**Table of formation energy and maximum atomic spin moment for crystals that contain iridium**

We have now calculated the formation energy and maximum atomic spin moment for 13 crystals that contain iridium, using r2SCAN in the unnamed code, and the results are collected in the table.

| crystal | structure | formation energy (eV/atom) | max. spin moment of an atom (μB) |
|---|---|---|---|
| Mn2Pt3Ir3B2 | P4mm | -0.2434 | 4.4 |
| Mn2PdIr | P4/mmm | -0.4211 | 3.9 |
| MnCoIrGe | F-43m | -0.3628 | 3.5 |
| Mn2Ni3Ir3 | P4mm | -0.1947 | 3.4 |
| MnCoIrSi | F-43m | -0.5785 | 3.4 |
| Fe2IrSn | F-43m | -0.0429 | 3.1 |
| Ba3IrO6 | C2/m | -2.2234 | 1.4 |
| NbVIr2O8 | Immm | -1.8548 | 1.0 |
| Ni2AgIr3 | P3m1 | 0.1818 | 1.0 |
| Ni2CuIr3 | P3m1 | 0.1005 | 0.9 |
| VIrO4 | Cmmm | -1.7593 | 0.9 |
| V3IrO8 | C2/m | -2.1953 | 0.8 |
| AuIr | WC type | 0.4505 | 0.5 |

Knowing the formation energy of a crystal in this table tells us little about its maximum atomic spin moment. If we take only the 5 crystals that contain manganese, their mean maximum atomic spin moment is 3.7 μB, while the rest of the table averages 1.2 μB.